## Computed band gaps for crystals that contain chlorine

Calculated values of the band gaps are reported for 10 crystals that contain chlorine. GPAW was used throughout, with PBE as the method. Prior to these calculations, all structures were relaxed at the PBEsol level. The mean atomic mass in the table is not a result of the calculations but follows directly from the chemical formula.

| crystal | mean atomic mass (u) | band gap (eV) |
|---|---|---|
| In3ClO4 (P4/mmm) | 55 | 0.000 |
| Ga2PCl (R-3m) | 51 | 0.000 |
| Cu2NCl (C2) | 44 | 0.000 |
| Cu4BrCl3 (P3m1) | 55 | 0.384 |
| CsRbSnPbCl6 (P2/m) | 76 | 1.487 |
| TiZnCl6 (R-3) | 41 | 1.774 |
| AuCl (I4_1/amd) | 116 | 1.845 |
| TlCl (CsCl type) | 120 | 1.893 |
| KInBrCl (P4mm) | 67 | 2.514 |
| Na5Br2Cl3 (Immm) | 38 | 4.377 |

When the crystals are grouped, the 3 that contain bromine show a mean band gap of 2.425 eV, while the remainder show 1.000 eV. No clear relation between the mean atomic mass and the band gap is apparent in this table.